Listed below are 12 crystals that contain selenium with their volume per atom and band gap, each worked out in GPAW with SCAN.

```
crystal      structure  volume per atom (Å³)  band gap (eV)
Li4SeS          P4/mmm                16.667           3.47
Hf2Si2SeS         P4mm                17.245           0.00
ZnCr2Se4        spinel                20.696           0.58
TaSe4           P4/mcc                22.555           0.00
Al2CuAuSe4         I-4                22.684           0.97
YSe          rock salt                23.785           0.00
Li2Al2TeSe3         C2                24.724           3.11
CsGaSeO           Pmm2                25.407           0.00
Cd4Se3S             Cm                27.654           1.07
Pb2SeS          P4/mmm                27.764           0.44
CdSe          wurtzite                28.541           1.00
Cd4TeSe3            Cm                29.972           0.75
```

Of all the crystals in the table, Cd4TeSe3 has the largest volume per atom at 29.972 Å³, while Li4SeS has the smallest volume per atom at 16.667 Å³. Sorting by band gap leaves the volume per atom scattered without a clear pattern. The 3 crystals that contain cadmium have a mean volume per atom of 28.722 Å³. The others average 22.392 Å³.